**Densities of states near the Fermi level of crystals of space group P-3m1**

The table gives calculated densities of states near the Fermi level for 9 crystals of space group P-3m1. The calculations were done in VASP 6.6.1 at the revTPSS level. The structures we used were relaxed beforehand with a different method, PBE. We did not need any calculation for the mean atomic mass, because it comes straight from the formula.

```json
[
  {"crystal": "Al3Pt2", "mean atomic mass (u)": 94.2, "DOS within 0.2 eV of the Fermi level (states/eV per atom)": 0.177},
  {"crystal": "HfMoN2", "mean atomic mass (u)": 75.6, "DOS within 0.2 eV of the Fermi level (states/eV per atom)": 0.274},
  {"crystal": "Hf2TiN3", "mean atomic mass (u)": 74.5, "DOS within 0.2 eV of the Fermi level (states/eV per atom)": 0.343},
  {"crystal": "LiAgSn2", "mean atomic mass (u)": 88.1, "DOS within 0.2 eV of the Fermi level (states/eV per atom)": 0.380},
  {"crystal": "NbMoN2", "mean atomic mass (u)": 54.2, "DOS within 0.2 eV of the Fermi level (states/eV per atom)": 0.401},
  {"crystal": "NaLiHg2Te2", "mean atomic mass (u)": 114.4, "DOS within 0.2 eV of the Fermi level (states/eV per atom)": 0.423},
  {"crystal": "Ti2NbN3", "mean atomic mass (u)": 38.4, "DOS within 0.2 eV of the Fermi level (states/eV per atom)": 0.452},
  {"crystal": "Hf4Mo2BN", "mean atomic mass (u)": 116.3, "DOS within 0.2 eV of the Fermi level (states/eV per atom)": 0.928},
  {"crystal": "Fe5Ni", "mean atomic mass (u)": 56.3, "DOS within 0.2 eV of the Fermi level (states/eV per atom)": 0.955}
]
```

We looked for a link between the mean atomic mass and the density of states near the Fermi level, but in this table there is no clear one. Looking at the density of states near the Fermi level, the two ends are Fe5Ni (0.955 states/eV per atom) and Al3Pt2 (0.177 states/eV per atom). NaLiHg2Te2 (114.4 u) and Hf4Mo2BN (116.3 u) hardly differ in mean atomic mass. Their densities of states near the Fermi level, however, are 0.423 states/eV per atom and 0.928 states/eV per atom.